The table lists the distance to the site's neighbours and substitution energy of 12 mercury-doped crystals. All values were calculated with MACE-MPA-0 in MACE.

| crystal | crystal structure | defect | mean distance to neighbours (Å) | substitution energy (eV) |
|---|---|---|---|---|
| Cu2ZnSnSe4 | I-42m | Hg-doped, cell of 32 atoms | 2.68 | 0.461 |
| Ga2Au | antifluorite | Hg-doped, cell of 24 atoms | 2.82 | 0.634 |
| BeAuSb | P6_3mc | Hg-doped, cell of 24 atoms | 2.75 | 0.913 |
| Li8AlGa3Rh4 | P-43m | Hg-doped, cell of 32 atoms | 2.73 | 1.049 |
| AlGaInAs3 | Cm | Hg-doped, cell of 24 atoms | 2.65 | 1.328 |
| TaNbAl6 | C2/m | Hg-doped, cell of 24 atoms | 2.85 | 1.476 |
| MgTe | wurtzite | Hg-doped, cell of 36 atoms | 2.89 | 1.480 |
| Sc3Ga2InN6 | Cm | Hg-doped, cell of 48 atoms | 2.42 | 2.111 |
| Ga2InN3 | P3m1 | Hg-doped, cell of 24 atoms | 2.24 | 3.013 |
| AlGa2In3N6 | Cm | Hg-doped, cell of 36 atoms | 2.29 | 3.872 |
| Al4GaInN6 | P3m1 | Hg-doped, cell of 36 atoms | 2.25 | 6.359 |
| LaAlO3 | R-3c | Hg-doped, cell of 70 atoms | 2.22 | 9.698 |

In most cases, a larger distance to the site's neighbours goes with a lower substitution energy. The tendency fails for Hg-doped MgTe and Hg-doped Cu2ZnSnSe4. Of the two, Hg-doped MgTe has the larger distance to the site's neighbours, with 2.89 Å against 2.68 Å. But the substitution energy of Hg-doped MgTe is higher: 1.480 eV against 0.461 eV. Hg-doped Ga2InN3 and Hg-doped LaAlO3 have nearly the same distance to the site's neighbours, 2.24 Å and 2.22 Å. Their substitution energy differs clearly, 3.013 eV against 9.698 eV.